## Volume per atom, band gap and formation energy of crystals that contain chlorine, calculated

The table gives volume per atom, band gap and formation energy of 13 crystals that contain chlorine. These are calculated values, obtained with r2SCAN in VASP. The calculations do not give the mean atomic mass. The formula fixes it.

```
crystal              mean atomic mass (u)  volume per atom (Å³)  band gap (eV)  formation energy (eV/atom)
Cd4Bi6ICl (C2)                        155                  36.0           0.52                       -0.23
Bi4Se4I3Cl (Pm)                       131                  34.1           1.81                       -0.60
NaTlCl3 (Fm-3m)                        67                  33.6           1.07                       -1.21
Cs2HfCl6 (Fm-3m)                       73                  31.9           4.68                       -2.34
Cs2GaTlCl6 (P4/mmm)                    75                  31.4           0.00                       -1.56
TaCl4 (P4/mcc)                         65                  29.5           0.00                       -1.43
Bi2AsSeCl (I-4m2)                     121                  27.9           0.00                       -0.01
CaCl2 (fluorite)                       37                  25.1           5.39                       -2.68
Ag5Cl4F (I4/mmm)                       70                  21.3           0.80                       -0.69
LiCl (wurtzite)                        21                  20.2           6.77                       -2.08
La2C2BrN4Cl (P-1)                      47                  16.5           3.69                       -1.47
KCdCClO3 (P-6m2)                       35                  16.4           2.14                       -1.65
Li2ClF (P4/mmm)                        17                  12.7           7.30                       -2.46
```

In most cases, a larger band gap goes with a lower formation energy. An exception: Bi4Se4I3Cl has a larger band gap than Cs2GaTlCl6 (1.81 eV, 0.00 eV), but a higher formation energy (-0.60 eV/atom, -1.56 eV/atom). Mean band gap: 0.78 eV for the 3 crystals that contain bismuth, 3.18 eV for the rest.